### Calculated values: bulk modulus and shear modulus of crystals that contain tantalum

Listed here are 9 crystals that contain tantalum together with their bulk modulus and shear modulus. All values were obtained from PBEsol calculations carried out in VASP 6.6.1.

```
crystal   structure  bulk modulus (GPa)  shear modulus (GPa)
KTaO3          Cmmm               141.9                   64
TaAg           Cmmm               167.8                   41
Ta6SiGe        Pm-3               209.5                   73
Ta7Ir          Pm-3               234.6                   94
Ta2Co        I4/mcm               241.0                   84
Hf3TaB8      P6/mmm               278.7                  244
Ta2NbB6        R-3m               314.1                  221
Ta2MoCN2       Amm2               325.2                  185
TiTaWC3        I4mm               331.4                  217
```

- Values of the bulk modulus extend from 331.4 GPa in the case of TiTaWC3 to 141.9 GPa in the case of KTaO3.
- A higher shear modulus tends to go with a higher bulk modulus, although the relation is not strict.
- Against this tendency, the bulk modulus of Hf3TaB8 is lower than that of Ta2MoCN2, 278.7 GPa as opposed to 325.2 GPa, even though Hf3TaB8 has the higher shear modulus of the two (244 GPa as opposed to 185 GPa).